Computed substitution energy and density of states near the Fermi level for a set of nitrogen-doped crystals

We calculate the substitution energy and density of states near the Fermi level of 14 nitrogen-doped crystals with PBEsol, using Quantum ESPRESSO, and collect the results in the table below.

```json
[
  {"crystal": "RuO2", "crystal structure": "P4_2/mnm", "defect": "N-doped, cell of 24 atoms", "substitution energy (eV)": 2.3, "DOS within 0.4 eV of the Fermi level (states/eV per atom)": 0.67},
  {"crystal": "Zr3NbC4", "crystal structure": "R-3m", "defect": "N-doped, cell of 32 atoms", "substitution energy (eV)": -2.4, "DOS within 0.4 eV of the Fermi level (states/eV per atom)": 0.25},
  {"crystal": "WMoC2", "crystal structure": "Pmm2", "defect": "N-doped, cell of 32 atoms", "substitution energy (eV)": -1.4, "DOS within 0.4 eV of the Fermi level (states/eV per atom)": 0.15},
  {"crystal": "TaSiC2", "crystal structure": "R3m", "defect": "N-doped, cell of 28 atoms", "substitution energy (eV)": -1.4, "DOS within 0.4 eV of the Fermi level (states/eV per atom)": 0.36},
  {"crystal": "NbC", "crystal structure": "I4/mmm", "defect": "N-doped, +1.6% biaxial strain in the (001) plane, cell of 32 atoms", "substitution energy (eV)": -1.4, "DOS within 0.4 eV of the Fermi level (states/eV per atom)": 0.37},
  {"crystal": "CdCO", "crystal structure": "I2_12_12_1", "defect": "N-doped, cell of 24 atoms", "substitution energy (eV)": 0.9, "DOS within 0.4 eV of the Fermi level (states/eV per atom)": 0.15},
  {"crystal": "MoSi3C4", "crystal structure": "P3m1", "defect": "N-doped, cell of 32 atoms", "substitution energy (eV)": -1.5, "DOS within 0.4 eV of the Fermi level (states/eV per atom)": 0.27},
  {"crystal": "HfTa2C3", "crystal structure": "P-3m1", "defect": "N-doped, cell of 24 atoms", "substitution energy (eV)": -1.5, "DOS within 0.4 eV of the Fermi level (states/eV per atom)": 0.28},
  {"crystal": "Sr3AlO", "crystal structure": "Pm-3m", "defect": "N-doped, cell of 40 atoms", "substitution energy (eV)": 3.9, "DOS within 0.4 eV of the Fermi level (states/eV per atom)": 0.71},
  {"crystal": "Ta4NbC4", "crystal structure": "I4/m", "defect": "N-doped, cell of 36 atoms", "substitution energy (eV)": -1.0, "DOS within 0.4 eV of the Fermi level (states/eV per atom)": 0.35},
  {"crystal": "Ti2C", "crystal structure": "I4_1/amd", "defect": "N-doped, cell of 24 atoms", "substitution energy (eV)": -2.2, "DOS within 0.4 eV of the Fermi level (states/eV per atom)": 0.52},
  {"crystal": "Ga2CO", "crystal structure": "P3m1", "defect": "N-doped, cell of 36 atoms", "substitution energy (eV)": -2.3, "DOS within 0.4 eV of the Fermi level (states/eV per atom)": 0.07},
  {"crystal": "Zr2AlC", "crystal structure": "P6_3/mmc", "defect": "N-doped, cell of 32 atoms", "substitution energy (eV)": -2.3, "DOS within 0.4 eV of the Fermi level (states/eV per atom)": 0.38},
  {"crystal": "Ti4Al2BC", "crystal structure": "P-3m1", "defect": "N-doped, cell of 32 atoms", "substitution energy (eV)": -2.4, "DOS within 0.4 eV of the Fermi level (states/eV per atom)": 0.56}
]
```

The density of states near the Fermi level is highest for N-doped Sr3AlO, at 0.71 states/eV per atom, and lowest for N-doped Ga2CO, at 0.07 states/eV per atom. If you sort by substitution energy, the densities of states near the Fermi level come out with no clear pattern. Averaged over the 3 crystals that contain aluminium, the density of states near the Fermi level comes to 0.55 states/eV per atom. The other crystals give a mean of 0.31 states/eV per atom. All defects are neutral, and their energies refer to atoms exchanged with the pure elements.